All entries in the table below, the Poisson's ratio, Debye temperature and longitudinal speed of sound of 11 crystals that contain silicon, are results of calculations with MACE-MPA-0 performed in MACE 0.3.16. It should be kept in mind that some of these crystals exist only on paper. The calculations do not show whether each of them can actually be made.

```
crystal	structure	Poisson's ratio	elastic Debye temperature (K)	longitudinal speed of sound (km/s)
W3Si4Ge2	C2/m	0.2232	558	6.8
ZrTaIr2Si2	Pmn2_1	0.2955	397	5.5
Ti2Ni2SiGe	P2_1/m	0.2881	491	6.5
YMn6Si3Ge2Sn	P-6m2	0.2229	460	5.7
Si3GeP4SeO	P1	0.2463	361	5.1
Hf3Si3N8	C2	0.3495	405	5.7
ZrSiSn2O8	C2/m	0.2771	606	7.4
Pd2SiGe	Pmc2_1	0.3223	326	4.8
CoIrSi2	P2_1	0.3208	467	6.3
Al4CoNi3Si4	Cm	0.3678	414	6.5
W3MoSi8	Cmmm	0.2286	647	7.9
```

Crystals with a higher Debye temperature mostly show a higher longitudinal speed of sound too, even if a few do not follow this pattern. A counterexample is provided by CoIrSi2 and Al4CoNi3Si4. With a Debye temperature of 467 K, CoIrSi2 lies above Al4CoNi3Si4 at 414 K, but its longitudinal speed of sound, at 6.3 km/s, is lower than the 6.5 km/s found for Al4CoNi3Si4. The Debye temperature is highest for W3MoSi8 (647 K) and lowest for Pd2SiGe (326 K).